# Calculated minimum optical phonon frequency, volume per atom, density and maximum zone-centre phonon frequency without LO shift of crystals that contain vanadium

Here are 12 crystals that contain vanadium with their minimum optical phonon frequency, volume per atom, density and maximum zone-centre phonon frequency without LO shift, all calculated with SevenNet-0 in SevenNet.

```
crystal    structure  min. optical phonon at Γ (cm⁻¹)  volume per atom (Å³)  density (g/cm³)  max. phonon at Γ, no LO shift (cm⁻¹)
TiV2MoO8        Cmmm                              −51                 10.83              4.8                                666.02
TiVSi4          Amm2                              122                 13.56              4.3                                364.13
VGaO4        P-42_1m                             −106                 10.53              4.9                                875.79
Lu2VCrO6      P4/mmm                             −248                 11.40              8.0                                866.18
HfTi2VO8        Cmm2                             −119                 11.18              5.6                                761.31
Hf3VC4         Pm-3m                              115                 11.78             11.2                                654.15
ThVB4           Cmmm                               80                 10.94              8.3                                828.76
VMnSb2         P-3m1                              105                 20.39              7.1                                225.69
V2CoRuSi2       R-3m                              110                 14.58              6.0                                321.13
NbVC          P2_1/m                              155                 12.91              6.7                                605.37
Li2VCoS4        C2/m                              −90                 14.93              3.5                                316.12
Pr2VCrO6      P4/mmm                             −103                 12.20              6.5                                653.95
```

- VGaO4 has the smallest volume per atom, 10.53 Å³, and VMnSb2 the largest, 20.39 Å³.
- On the whole, the volume per atom falls as the maximum zone-centre phonon frequency without LO shift rises: where the maximum zone-centre phonon frequency without LO shift is higher, the volume per atom tends to be smaller.
- Compare Lu2VCrO6 with TiV2MoO8. The maximum zone-centre phonon frequency without LO shift is 866.18 cm⁻¹ for Lu2VCrO6 and 666.02 cm⁻¹ for TiV2MoO8. The volume per atom is 11.40 Å³ and 10.83 Å³. So Lu2VCrO6 has the higher maximum zone-centre phonon frequency without LO shift and yet the larger volume per atom.

In this table, a negative frequency stands for an imaginary one. Wherever a negative value shows up, the structure is not stable in this form.